Listed below are the ionisation energy and mean nearest-neighbour distance of 8 films with (010) faces that contain phosphorus. All values were obtained from PBEsol calculations in GPAW.

```
crystal         crystal structure    film  ionisation energy (eV)  mean nearest-neighbour distance (Å)
In3Sb2P(010)                 Imm2  13.4 Å                   4.584                                 2.64
BaPCl(010)                     Cc   4.7 Å                   3.726                                 2.53
Nb2AsP(010)                    Pc  14.3 Å                   4.099                                 2.51
Al4SbAs2P(010)                 Cm   6.1 Å                   5.295                                 2.43
Ga4As3P(010)                   Cm   6.0 Å                   5.124                                 2.41
Al5As3P2(010)                  Cm   7.9 Å                   5.541                                 2.37
Al5InP6(010)                   Cm  11.7 Å                   5.673                                 2.36
SiGeP2(010)                    Cm   6.9 Å                   5.004                                 2.25
```

With 5.673 eV, the ionisation energy of Al5InP6(010) is the highest in the set. With 3.726 eV, that of BaPCl(010) is the lowest. A higher ionisation energy is mostly accompanied by a smaller mean nearest-neighbour distance in this table. Compared with SiGeP2(010), Al4SbAs2P(010) has a higher ionisation energy (5.295 eV against 5.004 eV) and nevertheless a larger mean nearest-neighbour distance (2.43 Å against 2.25 Å). A mean ionisation energy of 5.503 eV is found for the 3 crystals that contain aluminium, and one of 4.507 eV for the rest.